Here are 12 crystals of space group R-3m, each with its elastic constant C33, density and elastic constant C11 as calculated using LDA in the unnamed plane-wave code.

```
crystal   C33 (GPa)  density (g/cm³)  C11 (GPa)
AuPt         330.19             20.9      363.0
Au2BrCl       67.76             10.4       89.7
YTaC2        450.68              9.7      451.6
Y2ScInN4     356.99              6.4      367.7
Cu2BrCl       98.07              6.2      104.4
Zr5Si2C3     312.30              6.1      323.4
Y2ScGaN4     380.70              6.1      351.6
Y2ScAlN4     416.28              5.4      365.2
LiCoO2       239.44              5.4      395.1
NaCoO2       244.35              5.3      367.6
Sn2SeS3       93.04              4.9       79.3
Na2BrCl       43.93              3.0       48.9
```

- No crystal in the table has an elastic constant C33 above that of YTaC2, which comes to 450.68 GPa, and none falls below that of Na2BrCl, at 43.93 GPa.
- Where the elastic constant C33 is higher, the elastic constant C11 is usually higher as well.
- The trend is not without exceptions. The elastic constant C33 of Y2ScGaN4 is higher than that of LiCoO2, 380.70 GPa compared with 239.44 GPa, but the elastic constant C11 of Y2ScGaN4 is lower: 351.6 GPa against 395.1 GPa.
- The series Y2ScAlN4 416.28 GPa, Y2ScGaN4 380.70 GPa, Y2ScInN4 356.99 GPa shows the elastic constant C33 decreasing steadily as one element is swapped for the next one down its group.